### The minimum direct gap and ionisation energy of films with (110) faces

The table below holds the minimum direct gap and ionisation energy of 8 films with (110) faces. All values were calculated with HSE06 in Quantum ESPRESSO. The calculations start from structures relaxed earlier with r2SCAN.

```
crystal     crystal structure             film  minimum direct gap (eV)  ionisation energy (eV)
NbN(110)               I4_1md            5.1 Å                     0.65                    3.03
Si(110)                  Ia-3  7.0 Å, H-capped                     1.80                    5.10
LaVO4(110)           I4_1/amd           10.5 Å                     4.37                    8.17
Ba2S3(110)             I4_1md            6.2 Å                     2.70                    4.55
NaHS(110)              P2_1/m            8.7 Å                     4.31                    5.73
LiCl(110)           rock salt            3.6 Å                     6.37                    7.91
CsH(110)            CsCl type           15.8 Å                     3.62                    3.44
BP(110)           zinc blende           11.2 Å                     1.96                    6.08
```

The ionisation energy of LaVO4(110), 8.17 eV, is the highest in the table, and that of NbN(110), 3.03 eV, is the lowest. A larger minimum direct gap mostly goes with a higher ionisation energy.

The tendency does not hold for CsH(110) and Si(110): the minimum direct gap of CsH(110) is larger (3.62 eV against 1.80 eV), but its ionisation energy, 3.44 eV, is lower than that of Si(110), 5.10 eV. The minimum direct gap hardly separates LaVO4(110) from NaHS(110), at 4.37 eV and 4.31 eV, while the ionisation energy does, at 8.17 eV and 5.73 eV.